What follows is a table of 8 carbon interstitials with their defect formation energy and maximum shift of a host atom. None of the values is measured. All were calculated at the PBEsol level using GPAW.

```
crystal  crystal structure                            defect  defect formation energy (eV)  max. shift of a host atom (Å)
SnC                 P6_3mc  C interstitial, cell of 37 atoms                           3.3                           0.60
SiC                     Cm  C interstitial, cell of 25 atoms                           3.1                           0.75
TaGe2               P6_222  C interstitial, cell of 28 atoms                           3.6                           0.29
YNbSi4                Amm2  C interstitial, cell of 31 atoms                           2.8                           0.23
Nb3Ge                Pm-3n  C interstitial, cell of 33 atoms                           1.2                           0.55
NiGe2             fluorite  C interstitial, cell of 25 atoms                           4.1                           0.65
Si5SnC6                 Cm  C interstitial, cell of 25 atoms                           5.6                           0.51
MoSiC2              P6_3mc  C interstitial, cell of 33 atoms                           2.3                           0.69
```

Knowing the maximum shift of a host atom of a crystal in this table tells us little about its defect formation energy. Of all the crystals listed, the C interstitial in Si5SnC6 has the highest defect formation energy (5.6 eV) and the C interstitial in Nb3Ge the lowest (1.2 eV). Each defect is neutral, and its energy is for atoms exchanged with the pure elements.